For 13 crystals that contain arsenic, the minimum direct gap and effective hole mass were calculated with PBEsol in FLEUR, and the results are collected in the table. The calculations start from structures that had already been relaxed with PBE. Unlike the other columns, the mean atomic mass is not calculated but taken from the formula of each crystal.

```
crystal      structure  minimum direct gap (eV)  mean atomic mass (u)  hole mass (mₑ)
ZrCoAs    half-Heusler                    1.928                    75           1.214
Li6AsP           P-6m2                    1.913                    18           0.515
Al3AsP2           Imm2                    1.482                    36           0.301
Al3AsP2           P3m1                    2.260                    36           0.301
Al2AsP             R3m                    2.039                    40           0.270
Al3As2P           P3m1                    1.935                    44           0.258
SrMg2As2         P-3m1                    1.378                    57           0.237
BAs        zinc blende                    3.218                    43           0.229
AlAs       zinc blende                    1.669                    51           0.219
Al3InAs4         P-43m                    1.070                    62           0.183
Al2SbAs          P-4m2                    0.600                    63           0.168
Al2SbAs            R3m                    0.312                    63           0.167
Al3Sb2As          P3m1                    0.300                    67           0.157
```

The minimum direct gap ranges from 0.300 eV for Al3Sb2As to 3.218 eV for BAs. The minimum direct gap generally follows the effective hole mass. A larger effective hole mass usually comes with a larger minimum direct gap, though not in every case. The trend does not hold everywhere. Compared with BAs, Li6AsP has a larger effective hole mass (0.515 mₑ against 0.229 mₑ), but its minimum direct gap is smaller (1.913 eV against 3.218 eV).